# Crystals of space group I4_1/amd that contain aluminium: mean nearest-neighbour distance and density

This table covers 7 crystals of space group I4_1/amd that contain aluminium. For each crystal it gives mean nearest-neighbour distance and density. The values come from r2SCAN calculations run in the unnamed code.

| crystal | mean nearest-neighbour distance (Å) | density (g/cm³) |
|---|---|---|
| AlPt | 2.612 | 12.7 |
| TaAlO4 | 1.773 | 7.1 |
| AlAg | 2.830 | 6.8 |
| NbAl | 2.779 | 5.9 |
| TiAl | 2.717 | 3.8 |
| LiAlO2 | 1.895 | 3.5 |
| Al | 2.714 | 2.4 |

Knowing the density of a crystal in this table says little about its mean nearest-neighbour distance. The largest mean nearest-neighbour distance in the table is that of AlAg, 2.830 Å. The smallest is that of TaAlO4, 1.773 Å.